Calculated minimum direct gaps for crystals of space group C2/c

The table below gives the minimum direct gaps of 16 crystals of space group C2/c, as calculated with PBEsol in Quantum ESPRESSO. The calculations were done on structures that had previously been relaxed with PBE. The mean atomic mass is not a result of the calculations but follows directly from the formula.

| crystal | minimum direct gap (eV) | mean atomic mass (u) |
|---|---|---|
| SiO2 | 5.592 | 20.03 |
| Li2TaNbO6 | 3.923 | 38.37 |
| YNbO4 | 3.743 | 40.97 |
| Mg3Al2N4 | 2.645 | 20.32 |
| Ca3Al2N4 | 2.476 | 25.58 |
| Ca3Sc2N4 | 2.376 | 29.57 |
| ZnGeO3 | 2.125 | 37.20 |
| TaNbAg2O6 | 2.123 | 58.56 |
| Ca3Ga2N4 | 1.865 | 35.08 |
| GaAuO3 | 1.567 | 62.94 |
| InAuO3 | 1.257 | 71.96 |
| Ca3In2N4 | 0.773 | 45.10 |
| Hg2As3I | 0.674 | 125.47 |
| CsFeTe2 | 0.539 | 110.99 |
| Si5Sn3 | 0.491 | 62.07 |
| KFeTe2 | 0.390 | 87.54 |

Of all crystals listed, SiO2 has the largest minimum direct gap, at 5.592 eV, and KFeTe2 the smallest, at 0.390 eV. Where the minimum direct gap is larger, the mean atomic mass is mostly lower. Against this tendency, Li2TaNbO6 has a larger minimum direct gap than Ca3Al2N4 (3.923 eV against 2.476 eV) and still a higher mean atomic mass (38.37 u against 25.58 u). The mean minimum direct gap is 2.904 eV among the 7 crystals that contain oxygen and 1.359 eV among the others.